This table gives the maximum atomic spin moment, degree of spin polarisation near the Fermi level and density of states near the Fermi level of 10 crystals of space group I4/mmm. The values are results of calculations with PBEsol in VASP.

| crystal | max. spin moment of an atom (μB) | degree of spin polarisation (%) | DOS within 0.2 eV of the Fermi level (states/eV per atom) |
|---|---|---|---|
| Ti2Cu3 | 0.29 | 4.8 | 0.88 |
| ThCo2Si2 | 0.46 | 30.4 | 0.74 |
| Co3N2 | 0.81 | 57.2 | 0.82 |
| ThMn2Ge2 | 1.96 | 5.2 | 0.52 |
| Al3Fe4 | 2.08 | 21.2 | 0.68 |
| FePt2 | 2.94 | 19.9 | 0.75 |
| FePdPt2 | 3.12 | 7.2 | 0.93 |
| Mn4Pt5 | 3.57 | 14.6 | 0.83 |
| Sm2CuS4 | 5.26 | 89.5 | 2.51 |
| GdNi2Si2 | 6.81 | 12.0 | 0.67 |

The maximum atomic spin moment spans a range from 0.29 μB for Ti2Cu3 to 6.81 μB for GdNi2Si2. Knowing the maximum atomic spin moment of a crystal in this table does not tell us much about its degree of spin polarisation near the Fermi level.